Calculated bulk modulus and elastic constant C11 of crystals that contain ruthenium

We calculated the bulk modulus and elastic constant C11 of 10 crystals that contain ruthenium with PBEsol, using VASP. The values are collected below.

| crystal | structure | bulk modulus (GPa) | C11 (GPa) |
|---|---|---|---|
| Nb4Ru2CN | P-3m1 | 262.80 | 400 |
| TiAl2Ru3 | P-3m1 | 226.28 | 381 |
| Al4CoRh2Ru | P4mm | 209.26 | 356 |
| TaRuP | half-Heusler | 225.94 | 293 |
| NiRuGe2 | P4/mmm | 193.35 | 283 |
| TiAlRu | I4mm | 175.10 | 280 |
| TaRuBi | half-Heusler | 174.42 | 263 |
| NiCu2Ru | I4/mmm | 211.73 | 259 |
| CaRu2Ge2 | I4/mmm | 116.75 | 188 |
| Mg2RuH6 | Fm-3m | 81.59 | 157 |

The elastic constant C11 mostly follows the bulk modulus. A crystal whose bulk modulus is higher usually also has a higher elastic constant C11. NiCu2Ru and NiRuGe2 break the pattern. NiCu2Ru has the higher bulk modulus, 211.73 GPa to 193.35 GPa, but its elastic constant C11 is lower, 259 GPa to 283 GPa. At the two ends of the bulk modulus range are Nb4Ru2CN, with 262.80 GPa, and Mg2RuH6, with 81.59 GPa.